Band gaps of crystals of space group Fm-3m from calculation

For 8 crystals of space group Fm-3m, we calculated the band gaps with r2SCAN, using VASP. The results are given below. The calculations start from structures previously relaxed with PBEsol. Mean atomic masses are obtained from the formula and are not results of the calculations.

| crystal | band gap (eV) | mean atomic mass (u) |
|---|---|---|
| TiSnPb2O6 | 3.11 | 67.70 |
| CsLiTa2O6 | 2.54 | 59.77 |
| SrTi2PbO6 | 2.36 | 48.65 |
| ZrHfSn2O6 | 2.11 | 60.31 |
| Fe3Si | 0.00 | 48.91 |
| Sr2MgOsO6 | 0.00 | 48.58 |
| FeNi3 | 0.00 | 57.98 |
| AlFe3 | 0.00 | 48.63 |

Crystals with a higher mean atomic mass tend to have a larger band gap as well. FeNi3 departs from this trend. Its mean atomic mass is higher than that of SrTi2PbO6 (57.98 u against 48.65 u), yet its band gap is smaller (0.00 eV against 2.36 eV).